### Point defects in crystals that contain arsenic: distance to the site's neighbours and substitution energy

Collected below are 11 point defects in crystals that contain arsenic and their distance to the site's neighbours and substitution energy, each value the result of a PET-OMat-S calculation in UPET.

| crystal | crystal structure | defect | mean distance to neighbours (Å) | substitution energy (eV) |
|---|---|---|---|---|
| InAs | zinc blende | B-doped, cell of 32 atoms | 2.184 | 1.8 |
| Al2SbAs | Cm | Si-doped, cell of 24 atoms | 2.476 | 1.5 |
| Ga7Sb3As3P | P1 | Si-doped, cell of 28 atoms | 2.504 | 0.9 |
| Ga5InAs3P3 | Pm | S-doped, cell of 24 atoms | 2.562 | 0.0 |
| Ir2SbAsS2 | P2_1 | Sn-doped, cell of 24 atoms | 2.583 | 0.5 |
| Al7Sb3As2P2 | R3m | Se-doped, cell of 42 atoms | 2.615 | 0.1 |
| GaIn2As3 | P3m1 | Cd-doped, cell of 24 atoms | 2.639 | 0.6 |
| GaInAsP | I2_12_12_1 | Se-doped, cell of 32 atoms | 2.672 | -0.3 |
| AlGa2As2P | P3m1 | Te-doped, cell of 24 atoms | 2.696 | 0.5 |
| Zn2Sn2Sb3As | C2 | Se-doped, cell of 32 atoms | 2.748 | -0.5 |
| Sn4As3 | R-3m | Cd-doped, cell of 28 atoms | 2.826 | 0.3 |

Where the substitution energy is higher, the distance to the site's neighbours is mostly smaller. The tendency has exceptions, among them Te-doped AlGa2As2P and S-doped Ga5InAs3P3. Although the substitution energy of Te-doped AlGa2As2P is higher, at 0.5 eV against 0.0 eV, its distance to the site's neighbours is larger: 2.696 Å against 2.562 Å. Cd-doped Sn4As3 and Se-doped GaInAsP break the pattern too: Cd-doped Sn4As3 has the higher substitution energy of the two (0.3 eV against -0.3 eV), yet its distance to the site's neighbours of 2.826 Å is larger than the 2.672 Å of Se-doped GaInAsP. Looking at distance to the site's neighbours alone, Cd-doped Sn4As3 leads with 2.826 Å, and B-doped InAs trails with 2.184 Å. All defects here are neutral, and their energies refer to atoms exchanged with the pure elements.